# Table of band gaps for crystals that contain copper

The table lists the band gaps of 10 crystals that contain copper, calculated with evGW0@PBEsol in VASP. All structures used here had previously been relaxed with HSE06. Only the mean atomic mass is taken directly from the formula.

```
crystal        structure  mean atomic mass (u)  band gap (eV)
AlCuTe2           Pmn2_1                  86.4           0.72
Cu3P           ReO3 type                  55.4           0.99
Cu3As          ReO3 type                  66.4           1.28
ZnGa2CdCu2S6          P1                  53.1           1.30
AlCuTe2            P-4m2                  86.4           1.52
CuBSe2             I-42d                  58.1           2.12
CuBSeS               P-4                  46.3           2.22
CuBSeS        I2_12_12_1                  46.3           2.30
GaCuO2              R-3m                  41.3           2.32
CuBS2              I-42d                  34.6           2.50
```

The band gap and the mean atomic mass tend to move in opposite directions across the table. The tendency does not hold for AlCuTe2 (P-4m2) and Cu3P: the band gap of AlCuTe2 (P-4m2) is larger (1.52 eV against 0.99 eV), but its mean atomic mass, 86.4 u, is higher than that of Cu3P, 55.4 u. CuBSe2 and ZnGa2CdCu2S6 form another exception. Although the band gap of CuBSe2 is larger (2.12 eV against 1.30 eV), its mean atomic mass is higher (58.1 u against 53.1 u). For the 4 crystals that contain boron, the band gap averages 2.29 eV. The remaining crystals average 1.35 eV.

Whether every one of these crystals can be made is not settled by such calculations. Some exist only on paper.